Films that contain vanadium: calculated surface energy, mean nearest-neighbour distance and band gap

The following data cover 9 films that contain vanadium. For each crystal they give the surface energy, mean nearest-neighbour distance and band gap, calculated with r2SCAN+D3(BJ)-ATM in the unnamed plane-wave code.

\begin{tabular}{lrrrrr}
\hline
crystal & crystal structure & film & surface energy (J/m²) & mean nearest-neighbour distance (Å) & band gap (eV) \\
\hline
VB2(10-11) & P6/mmm & 7.8 Å & 2.49 & 1.868 & 0.0 \\
V8Au(101) & I4/mmm & 11.6 Å & 2.98 & 2.456 & 0.0 \\
VO2(110) & P4\_2/mnm & 9.6 Å & 0.74 & 1.845 & 0.0 \\
V5S4(101) & I4/m & 11.8 Å & 1.91 & 2.309 & 0.0 \\
VGe2(11-20) & P6\_222 & 4.0 Å & 1.43 & 2.472 & 0.0 \\
Mg4VO5(001) & I4/m & 4.2 Å & 1.32 & 2.079 & 0.3 \\
NbVO5(010) & Cm & 7.4 Å & 0.61 & 1.727 & 2.3 \\
ScVO4(001) & I4\_1/a & 7.9 Å & 0.86 & 1.784 & 2.8 \\
BiVO4(101) & I4\_1/a & 9.3 Å & 0.55 & 1.788 & 2.9 \\
\hline
\end{tabular}

Across the table, the mean nearest-neighbour distance is largest for VGe2(11-20) and smallest for NbVO5(010). The two values are 2.472 Å and 1.727 Å. In most cases, a larger mean nearest-neighbour distance goes with a higher surface energy. One exception concerns VGe2(11-20) and VB2(10-11). Of the two, VGe2(11-20) has the larger mean nearest-neighbour distance, at 2.472 Å compared with 1.868 Å. Its surface energy of 1.43 J/m² is nevertheless lower than the 2.49 J/m² found for VB2(10-11).